The table lists elastic constant C11, Young's modulus and band gap for 11 crystals of space group P6_3mc, all calculated at the PBEsol level with VASP.

| crystal | C11 (GPa) | Young's modulus (GPa) | band gap (eV) |
|---|---|---|---|
| NaSnSb | 49 | 32 | 0.0 |
| NaSnAs | 69 | 44 | 0.2 |
| Hg2SeS | 75 | 40 | 0.0 |
| NaSnP | 84 | 52 | 0.6 |
| Zn2CdS3 | 104 | 70 | 1.5 |
| ZnSe | 107 | 75 | 1.3 |
| Ga4SbN3 | 151 | 125 | 0.0 |
| NaSnN | 162 | 86 | 1.1 |
| Y2AlN3 | 180 | 102 | 1.7 |
| TaNiGe | 330 | 240 | 0.0 |
| Si2SnC3 | 376 | 323 | 0.9 |

Broadly, where the elastic constant C11 is higher, the Young's modulus is higher too. Compare Hg2SeS with NaSnAs. The elastic constant C11 of Hg2SeS is 75 GPa, that of NaSnAs 69 GPa, and yet the Young's modulus of Hg2SeS (40 GPa) is lower than that of NaSnAs (44 GPa). Measured band gaps are usually larger than those from PBEsol.